# Data set: mean nearest-neighbour distance, work function and surface energy of films with (010) faces

The data set covers 11 films with (010) faces. Their mean nearest-neighbour distance, work function and surface energy are computed values, from PBE calculations run in GPAW 26.7.0.

```
crystal         crystal structure    film  mean nearest-neighbour distance (Å)  work function (eV)  surface energy (J/m²)
NbMo(010)                    Cmmm  13.8 Å                                2.746                4.50                    2.5
Ga(010)                      Cmce  15.5 Å                                2.632                4.50                    0.8
TiTaSi4(010)               P2_1/m   5.4 Å                                2.493                4.54                    1.5
NiPtSiGe(010)              Pmc2_1  18.0 Å                                2.365                4.67                    1.6
Ni2SiGe(010)               Pmn2_1   5.3 Å                                2.354                4.68                    1.6
PtGe(010)                    Pnma   5.6 Å                                2.491                4.67                    1.1
Cu2GeSe3(010)                Imm2  11.9 Å                                2.380                4.78                    0.2
TiTaAl3Ag(010)               Amm2   4.0 Å                                2.736                3.98                    1.7
TiSi(010)                    Pnma   7.3 Å                                2.459                3.94                    1.9
PtGe2(010)                   Pnnm   6.3 Å                                2.500                4.57                    1.0
Al3Ag(010)                   C2/m   5.9 Å                                2.735                4.27                    0.9
```

Of the crystals listed, TiSi(010) has the smallest work function (3.94 eV) and Cu2GeSe3(010) the largest (4.78 eV). As a rule, though not without exception, a larger mean nearest-neighbour distance is accompanied by a smaller work function in this set. One counter-example is NbMo(010), whose mean nearest-neighbour distance of 2.746 Å is larger than the 2.459 Å of TiSi(010). Even so, its work function is larger, at 4.50 eV compared with 3.94 eV.